**The change in volume per atom, substitution energy and distance to the site's neighbours of rhenium-doped crystals, as calculated**

The table lists change in volume per atom, substitution energy and distance to the site's neighbours for 7 rhenium-doped crystals. I calculated every value with HSE06, running the unnamed code.

```
crystal  crystal structure                      defect  change in volume (%)  substitution energy (eV)  mean distance to neighbours (Å)
SrTiO3              I4/mcm  Re-doped, cell of 40 atoms                  0.78                      5.57                            1.984
Mn2Al               I4/mmm  Re-doped, cell of 27 atoms                  1.61                     -1.81                            2.467
SnS                   Pnma  Re-doped, cell of 32 atoms                 -1.00                      3.32                            2.378
Pd                     fcc  Re-doped, cell of 27 atoms                 -0.33                     -0.62                            2.698
MoN                 P6_3mc  Re-doped, cell of 32 atoms                 -0.09                      1.32                            2.149
MoP                WC type  Re-doped, cell of 36 atoms                 -0.19                      0.70                            2.430
AlRu             CsCl type  Re-doped, cell of 32 atoms                  0.52                      0.29                            2.552
```

Looking at distance to the site's neighbours, Re-doped Pd comes out highest at 2.698 Å and Re-doped SrTiO3 lowest at 1.984 Å. There is a tendency for a higher substitution energy to come with a smaller distance to the site's neighbours. Re-doped SnS doesn't follow this. Its substitution energy is higher than that of Re-doped MoN (3.32 eV against 1.32 eV), yet its distance to the site's neighbours, 2.378 Å, is larger than the 2.149 Å of Re-doped MoN. The defect energies are for neutral defects, with atoms exchanged with the pure elements.